Point defects in crystals that contain silicon and their calculated change in volume per atom, distance to the site's neighbours and substitution energy

The following table reports calculated change in volume per atom, distance to the site's neighbours and substitution energy for 11 point defects in crystals that contain silicon. The calculations were made with PET-OMat-S, and UPET was used throughout.

```
crystal    crystal structure                      defect  change in volume (%)  mean distance to neighbours (Å)  substitution energy (eV)
Si3N4                 P6_3/m  Al-doped, cell of 28 atoms                 1.715                             1.84                       0.9
SiGe2SnO8               Imm2  Sb-doped, cell of 36 atoms                 1.795                             2.01                       1.5
SiGeO4                  Cmmm  Ag-doped, cell of 24 atoms                 6.246                             2.03                       9.7
SnSiO4               P-42_1m  Bi-doped, cell of 24 atoms                 3.634                             2.19                       3.2
Co2NiSi6               P-3m1  As-doped, cell of 36 atoms                 0.946                             2.35                       0.8
Si2Ge3C                 P3m1  Al-doped, cell of 54 atoms                 0.468                             2.38                       0.6
CoPdSi                 P-62m  Ge-doped, cell of 27 atoms                 0.913                             2.43                       0.9
SiGe2Sn                 P3m1  Al-doped, cell of 32 atoms                -1.465                             2.48                      -0.1
Co3Si               P6_3/mmc  Fe-doped, cell of 24 atoms                 0.510                             2.48                       0.0
SiSn                    P3m1  As-doped, cell of 36 atoms                -1.004                             2.58                       0.2
ZrTi3Si8                Amm2  As-doped, cell of 36 atoms                 0.605                             2.67                       0.3
```

As a rule, the substitution energy and the change in volume per atom rise together in this table, although individual crystals may depart from this. The tendency does not hold for Al-doped Si2Ge3C and Fe-doped Co3Si. With a substitution energy of 0.6 eV, Al-doped Si2Ge3C lies above Fe-doped Co3Si at 0.0 eV, yet the change in volume per atom of Al-doped Si2Ge3C is smaller, with 0.468 % against 0.510 %. Of the crystals listed, 3 contain oxygen. Their mean substitution energy is 4.8 eV, compared with 0.5 eV for the others.